## Table of computed basal-plane phonon-limited resistivity at 300 K, c-axis Drude plasma energy and volume per atom for crystals of space group P3m1 that contain silver

Calculations with r2SCAN in the unnamed plane-wave code provided the basal-plane phonon-limited resistivity at 300 K, c-axis Drude plasma energy and volume per atom of the 6 crystals of space group P3m1 that contain silver collected in the following table.

\begin{tabular}{lrrr}
\hline
crystal & basal-plane phonon-limited resistivity at 300 K (μΩ cm) & c-axis Drude plasma energy (eV) & volume per atom (Å³) \\
\hline
In3NiAg & 9 & 4.547 & 19.8 \\
Cu3AgPt2 & 3 & 5.556 & 13.9 \\
AlAg & 9 & 6.237 & 16.6 \\
InAg2Au & 9 & 7.442 & 18.8 \\
Al2Cu3Ag & 7 & 7.850 & 13.8 \\
Ga2Cu3Ag & 8 & 7.875 & 13.9 \\
\hline
\end{tabular}

The values of the volume per atom span the interval between 13.8 Å³, found for Al2Cu3Ag, and 19.8 Å³, found for In3NiAg. In general, the basal-plane phonon-limited resistivity at 300 K tends to be higher where the volume per atom is larger.

One deviation concerns Cu3AgPt2 and Al2Cu3Ag. The volume per atom is larger for Cu3AgPt2, at 13.9 Å³ against 13.8 Å³, but the basal-plane phonon-limited resistivity at 300 K of Cu3AgPt2, 3 μΩ cm, is lower than that of Al2Cu3Ag, 7 μΩ cm. Taken as a group, the 3 crystals that contain copper reach a mean volume per atom of 13.9 Å³. The mean for the rest of the table is 18.4 Å³.